## Crystals that contain scandium: volume per atom and formation energy

For 14 crystals that contain scandium, we calculate the volume per atom and formation energy with SevenNet-0, running the calculations in SevenNet 0.13.0, and collect the results in the table below.

| crystal | structure | volume per atom (Å³) | formation energy (eV/atom) |
|---|---|---|---|
| La3ScO6 | R-3 | 16.68 | -3.5140 |
| YScO3 | P3m1 | 12.70 | -3.4774 |
| Sc2O3 | P-3m1 | 11.27 | -3.4657 |
| Y2ScAlO6 | P4/mmm | 11.65 | -3.1368 |
| BaSrScNbO6 | R3 | 14.04 | -3.1117 |
| Sc2TaNbO8 | Pmmm | 12.29 | -3.1014 |
| YScP2O8 | I-4m2 | 11.60 | -2.9868 |
| ScAuO3 | C2/c | 13.26 | -1.7600 |
| ScGaAu2O4 | P-3m1 | 13.41 | -1.7109 |
| Na2ScTe2F | Cmmm | 26.19 | -1.5518 |
| Sc5In2N7 | C2/m | 11.86 | -1.3242 |
| Sc2InN3 | C2/m | 11.93 | -1.2301 |
| Sc3CdAg2Sn3 | Amm2 | 22.36 | -0.4633 |
| ScRu3C | Pm-3m | 13.65 | -0.3168 |

- The volume per atom ranges from 11.27 Å³ for Sc2O3 up to 26.19 Å³ for Na2ScTe2F.
- The formation energy and the volume per atom show no clear relation in this table.
- Split the table in two: 9 crystals contain oxygen and average a volume per atom of 12.99 Å³, and the remaining ones average 17.20 Å³.